**Listing of defect formation energy, maximum atomic spin moment and gap between filled and empty levels for oxygen vacancies in crystals that contain oxygen**

All values below come from PBE calculations in VASP 6.6.1 and give the defect formation energy, maximum atomic spin moment and gap between filled and empty levels of 9 oxygen vacancies in crystals that contain oxygen.

| crystal | crystal structure | defect | defect formation energy (eV) | max. spin moment of an atom (μB) | gap between filled and empty levels (eV) |
|---|---|---|---|---|---|
| HfTiO4 | Cm | O vacancy (next to 3 Ti), cell of 35 atoms | 4.87 | 0.26 | 0.212 |
| V2MnFeO7 | C2 | O vacancy (site 4 of 4), cell of 32 atoms | 3.96 | 4.29 | 0.000 |
| YNiO3 | Pnma | O vacancy (5-fold site), cell of 39 atoms | 2.35 | 1.00 | 0.000 |
| Hf2TiVO8 | P2/m | O vacancy (next to 1 Hf and 2 V), cell of 23 atoms | 4.09 | 1.61 | 0.000 |
| Li2CuO2 | Immm | O vacancy, cell of 24 atoms | 2.59 | 0.54 | 0.200 |
| Na2FeO4 | Cmcm | O vacancy (4-fold site), cell of 27 atoms | 1.45 | 1.60 | 0.391 |
| NbVO5 | Cm | O vacancy (next to 1 Nb and 2 V), cell of 27 atoms | 2.29 | 0.80 | 0.069 |
| Li2NbCo3O8 | P6_3mc | O vacancy (site 4 of 4), cell of 27 atoms | 3.99 | 2.51 | 0.032 |
| Mg4MnO5 | R-3m | O vacancy (site 3 of 3), cell of 39 atoms | 6.62 | 4.43 | 0.241 |

The table shows no consistent connection between maximum atomic spin moment and gap between filled and empty levels.